For 13 films with (010) faces that contain arsenic, the electron affinity and band gap were calculated with PBE using SIESTA, and the results are collected in the table below. Each crystal structure was first relaxed with PBEsol, and the calculations were then performed on the relaxed structures.

| crystal | crystal structure | film | electron affinity (eV) | band gap (eV) |
|---|---|---|---|---|
| AlGaIn2As3P(010) | Cm | 10.3 Å | 4.035 | 0.937 |
| Ga3InAs4(010) | Cm | 6.1 Å | 4.285 | 0.915 |
| Al2Ga3AsP4(010) | Cm | 7.8 Å | 4.114 | 1.223 |
| Ga5SbAs4(010) | Cm | 8.1 Å | 3.801 | 0.982 |
| AlGaAsP(010) | Pmc2_1 | 20.4 Å | 3.967 | 1.040 |
| Al4GaAs5(010) | Imm2 | 10.1 Å | 4.317 | 0.794 |
| GaInAs2(010) | Cm | 4.1 Å | 3.419 | 1.657 |
| AlGaIn2As4(010) | Cm | 8.3 Å | 3.782 | 1.163 |
| Al3In2As4P(010) | Imm2 | 8.2 Å | 3.998 | 1.009 |
| GaAlAs2(010) | Pmc2_1 | 6.9 Å | 3.636 | 1.480 |
| LiAsSe2(010) | Cc | 8.1 Å | 4.481 | 0.751 |
| CoAs2(010) | P2_1/c | 5.8 Å | 4.557 | 0.265 |
| Al6SbAs3P2(010) | Cm | 18.1 Å | 4.272 | 0.672 |

CoAs2(010) has the largest electron affinity in the table, at 4.557 eV, whereas the smallest electron affinity belongs to GaInAs2(010), at 3.419 eV. Crystals with a larger electron affinity tend to have a smaller band gap, although the trend is not perfect. Compare Al2Ga3AsP4(010) with Ga5SbAs4(010): Al2Ga3AsP4(010) has the larger electron affinity (4.114 eV against 3.801 eV) but the larger band gap (1.223 eV against 0.982 eV). For the 9 crystals that contain gallium, the mean electron affinity comes to 3.928 eV. For all other crystals it is 4.327 eV.